The values in the table are computed ones: the distance to the site's neighbours, change in volume per atom and density of states near the Fermi level of 6 point defects in crystals that contain tantalum, from PBEsol runs in the unnamed code.

```
crystal	crystal structure	defect	mean distance to neighbours (Å)	change in volume (%)	DOS within 0.4 eV of the Fermi level (states/eV per atom)
TaCr3CN3	P3m1	Si-doped, cell of 32 atoms	2.307	3.33	0.49
TaSi2	P6_222	16.7% Hf	2.713	1.49	0.27
ZrTa5C6	P-3m1	B-doped, cell of 48 atoms	2.247	0.35	0.29
Ta3Au	Pm-3n	Pt-doped, cell of 32 atoms	2.872	-0.32	1.08
TaNb3C4	Pmm2	Ti-doped, cell of 32 atoms	2.217	-0.51	0.24
TaCo3	Cu3Au type	25% W	2.509	-0.89	0.97
```

Among these crystals, Ti-doped TaNb3C4 has the smallest distance to the site's neighbours, 2.217 Å, while Pt-doped Ta3Au has the largest distance to the site's neighbours, 2.872 Å. There is a tendency in the table: a higher density of states near the Fermi level mostly comes with a larger distance to the site's neighbours. Compare Si-doped TaCr3CN3 with TaSi2 with 16.7% Hf. Although Si-doped TaCr3CN3 has a higher density of states near the Fermi level (0.49 states/eV per atom versus 0.27 states/eV per atom), its distance to the site's neighbours is smaller (2.307 Å versus 2.713 Å).